Calculated formation energy and density of crystals of space group P4/mbm

In what follows, 13 crystals of space group P4/mbm are compared by their formation energy and density, all calculated with PBE in GPAW 26.7.0.

| crystal | formation energy (eV/atom) | density (g/cm³) |
|---|---|---|
| Hf3Ge2 | -0.69 | 11.9 |
| NaTaO3 | -2.63 | 6.8 |
| LaB2C2 | -0.49 | 5.3 |
| Sc2Ni2Sn | -0.62 | 6.3 |
| Nb3Ga2 | -0.36 | 8.2 |
| Zn3Ge2 | 0.24 | 6.2 |
| Y2MgGe2 | -0.80 | 5.1 |
| Al3Ge2 | 0.16 | 4.1 |
| Zr3Si2 | -0.90 | 5.9 |
| Y2AgGe2 | -0.74 | 6.5 |
| LiTaO3 | -2.60 | 6.7 |
| YB4 | -0.60 | 4.3 |
| KCaI3 | -1.68 | 3.4 |

Of the crystals listed, Zn3Ge2 has the highest formation energy, 0.24 eV/atom, and NaTaO3 the lowest, -2.63 eV/atom. Within this set, knowing the formation energy gives no clear indication of the density. The 5 crystals that contain germanium have a mean formation energy of -0.37 eV/atom, the others one of -1.23 eV/atom.